Crystals of space group Pmm2 that contain rhodium: Young's modulus, Poisson's ratio and bulk modulus

Listed below are 8 crystals of space group Pmm2 that contain rhodium with their Young's modulus, Poisson's ratio and bulk modulus, as calculated with PET-OMat-S in UPET 0.3.1.

\begin{tabular}{lrrr}
\hline
crystal & Young's modulus (GPa) & Poisson's ratio & bulk modulus (GPa) \\
\hline
Al4NiRhRu2 & 271.0 & 0.25 & 184.1 \\
CoRhRu2 & 330.9 & 0.26 & 231.6 \\
Al8Co3Cu3Rh2 & 193.5 & 0.29 & 150.2 \\
CoCu2RhIr2 & 235.0 & 0.30 & 200.5 \\
CoCu2Pt2Rh & 193.6 & 0.33 & 190.9 \\
Al4NiCu2Rh & 135.7 & 0.34 & 141.9 \\
Cu2AgRh & 119.5 & 0.36 & 138.2 \\
LaYRh2As2 & 61.2 & 0.40 & 107.2 \\
\hline
\end{tabular}

A higher bulk modulus mostly went together with a higher Young's modulus. Not every crystal followed this tendency. CoCu2RhIr2, with a bulk modulus of 200.5 GPa, had a higher bulk modulus than Al4NiRhRu2 (184.1 GPa), yet its Young's modulus of 235.0 GPa was lower than the 271.0 GPa of Al4NiRhRu2. The Young's modulus ranged from 61.2 GPa for LaYRh2As2 to 330.9 GPa for CoRhRu2.